### Band gap, lattice parameter a and formation energy across crystals of space group P4/mmm that contain chlorine

The table lists band gap, lattice parameter a and formation energy for 6 crystals of space group P4/mmm that contain chlorine. All values were calculated with rev-vdW-DF2 in CP2K 2026.2.

```
crystal     band gap (eV)   a (Å)  formation energy (eV/atom)
Rb2AlTlCl6           0.00  5.4991                      -1.595
K2ScTlCl6            0.00  5.4599                      -1.826
Rb2ScTlCl6           0.00  5.4619                      -1.878
K3BaSe2Cl            0.65  6.5738                      -1.580
Cs2ScTlCl6           0.00  5.4849                      -1.946
K2PdCl4              1.12  7.0165                      -1.547
```

The band gap and the lattice parameter a tend to rise together. Crystals with a larger band gap mostly have a larger lattice parameter a. A mean lattice parameter a of 5.4689 Å holds for the 3 crystals that contain scandium. The remaining ones average 6.3631 Å. One element steps down its group in the series K2ScTlCl6 5.4599 Å, Rb2ScTlCl6 5.4619 Å, Cs2ScTlCl6 5.4849 Å. Each step raises the lattice parameter a. At the top of the lattice parameter a range is K2PdCl4, with 7.0165 Å. At the bottom is K2ScTlCl6, with 5.4599 Å.